For 14 point defects in crystals that contain nitrogen, the gap between filled and empty levels and maximum atomic spin moment were calculated with r2SCAN in VASP 6.6.1. The values are given below. The crystal structures had been relaxed beforehand with PBEsol.

```
crystal     crystal structure                                                                   defect  gap between filled and empty levels (eV)  max. spin moment of an atom (μB)
LiMgN                    Pnma                                             Li vacancy, cell of 23 atoms                                      0.00                              0.14
ScAl5N6                    Cm                                N vacancy (site 2 of 6), cell of 35 atoms                                      0.75                              0.18
InAlN2                     Cm      Si-doped, +1% biaxial strain in the (10-10) plane, cell of 32 atoms                                      0.00                              0.18
Si3N4                   I-43d                                               Sb-doped, cell of 28 atoms                                      0.14                              0.19
ScAlIn2N4                C2/m                                         N interstitial, cell of 33 atoms                                      1.06                              0.28
Si5GeN8                    Pm                                                                  12.5% C                                      0.81                              0.38
ScAl2GaN4                  Pm  H interstitial, +3% biaxial strain in the (010) plane, cell of 33 atoms                                      0.24                              0.39
Li2SnN2                 P-3m1                                             Sn vacancy, cell of 44 atoms                                      0.00                              0.39
Ca2IN                    R-3m                                             Ca vacancy, cell of 27 atoms                                      0.40                              0.42
GaAl3N4                 P-43m                                             Ga vacancy, cell of 31 atoms                                      0.85                              0.47
Sc2Al3GaN6                 Cm                               Sc vacancy (site 1 of 2), cell of 35 atoms                                      0.35                              0.54
Mg2GeSnN4                  Pc                                                                   25% Cu                                      0.14                              0.55
SiGe4SnN8                 R3m                               Ge vacancy (4-fold site), cell of 27 atoms                                      0.00                              0.60
SiGe5N8                    Pm                               Ge vacancy (site 4 of 5), cell of 27 atoms                                      0.22                              0.67
```

In this set, the gap between filled and empty levels and the maximum atomic spin moment appear unrelated. Averaged over the 3 crystals that contain tin, the gap between filled and empty levels is 0.05 eV. Over the remaining crystals it is 0.44 eV.